Using MACE 0.3.16 at the MACE-MPA-0 level, we obtain the elastic constant C44 and elastic constant C11 of 16 crystals of space group P-3m1, listed in the table.

```
crystal      C44 (GPa)  C11 (GPa)
Ba2TiNbS6          0.3       85.7
CoPt2Si6           2.7      166.8
CuAu3Sn4          19.6       89.7
Fe5Ni             25.6      179.8
CuPtSn2           26.8      105.3
NiCu2Ag           33.2      184.2
NiCu3Pt2          59.1      306.5
Fe3Co6Si2Ge       68.6      383.3
YScV2O6           73.3      240.1
LaSc2AlO6         74.0      158.2
YGa2InO6          98.1      233.6
GdY2N3           112.2      316.0
Sc5GaN6          121.0      406.1
Ti8Al2C3N3       132.6      403.0
ZrHf5C2N4        166.7      483.1
Hf5TiC2N4        171.8      478.1
```

Among the crystals, Hf5TiC2N4 reaches the highest elastic constant C44 with 171.8 GPa, while Ba2TiNbS6 shows the lowest elastic constant C44 with 0.3 GPa. The table shows a tendency for the elastic constant C44 to increase with the elastic constant C11. A comparison of NiCu2Ag and LaSc2AlO6 runs against this tendency. NiCu2Ag has the higher elastic constant C11 of the two (184.2 GPa against 158.2 GPa), while its elastic constant C44 (33.2 GPa) is lower than that of LaSc2AlO6 (74.0 GPa).